For 8 crystals that contain barium, we calculate the band gaps with LDA, running the calculations in GPAW with local orbitals, and collect the results in the table below. A prior relaxation with r2SCAN fixes the crystal structures used here. The mean atomic mass is simple arithmetic on the formula, not an output of the calculations.

| crystal | band gap (eV) | mean atomic mass (u) |
|---|---|---|
| BaAg2GeSe4 (I-42m) | 0.00 | 92.7 |
| Ba2InBiO6 (Fm-3m) | 0.00 | 69.4 |
| Ba2InBiO6 (P4/mmm) | 0.00 | 69.4 |
| BaAg2GeSe3S (Cm) | 0.00 | 86.8 |
| BaAg2GeSeS3 (Cm) | 0.20 | 75.1 |
| BaSrSn (half-Heusler) | 0.30 | 114.6 |
| BaAg2GeS4 (I-42m) | 0.36 | 69.2 |
| Ba2TlPCl2 (P-6m2) | 0.54 | 96.8 |

In these crystals, the mean atomic mass does not follow the band gap in any clear way.

Some of these crystals exist only on paper, and calculations of this kind do not reveal which of them can be made.